Crystals that contain chlorine: calculated volume per atom and density

The following table gives calculated values for the volume per atom and density of 14 crystals that contain chlorine. The calculations were carried out in the unnamed plane-wave code with PBE. The mean atomic mass given in the table is not a result of the calculations. It follows directly from the chemical formula.

```
crystal,mean atomic mass (u),volume per atom (Å³),density (g/cm³)
In3Cl2 (P-3m1),83.1,32.5,4.25
Ca2Cl (R-3m),38.5,36.7,1.74
AlSi2Cl (P6/mmm),29.7,22.3,2.21
GeCl3 (I4/mmm),44.7,24.8,3.00
Cs2PbI2Cl2 (I4/mmm),114.0,46.2,4.09
CoCl (CsCl type),47.2,14.5,5.42
Na3Cl2 (P4/m),28.0,24.9,1.87
PtICl (P3m1),119.1,30.6,6.46
Pb3Cl (Cu3Au type),164.3,30.4,8.98
Si5Cl (P4/mmm),29.3,21.6,2.25
Tl3ICl2 (Amm2),135.2,41.2,5.45
In2Cl (cubic Laves),88.4,29.9,4.90
Al2HCl (Pmmn),22.6,20.2,1.86
Zn2In2Cl5 (Cmmm),59.7,49.1,2.02
```

- Of the crystals in the table, Pb3Cl has the highest density, 8.98 g/cm³, and Ca2Cl has the lowest, 1.74 g/cm³.
- In most cases, a crystal whose density is higher also has a mean atomic mass that is higher.
- The trend does not hold for CoCl and Cs2PbI2Cl2. Although the density of CoCl is higher (5.42 g/cm³ compared with 4.09 g/cm³), its mean atomic mass of 47.2 u is lower than the 114.0 u of Cs2PbI2Cl2.
- Although the atoms of Cs2PbI2Cl2 are heavier on average than those of CoCl, Cs2PbI2Cl2 has the lower density. This follows from the volumes per atom, 46.2 Å³ for Cs2PbI2Cl2 and 14.5 Å³ for CoCl. Density equals mean atomic mass divided by volume per atom, and here the larger volume outweighs the larger mass.
- Compare CoCl with Tl3ICl2. With a density of 5.42 g/cm³ and 5.45 g/cm³ respectively, they are very close in this respect, whereas the mean atomic mass is 47.2 u for CoCl and 135.2 u for Tl3ICl2.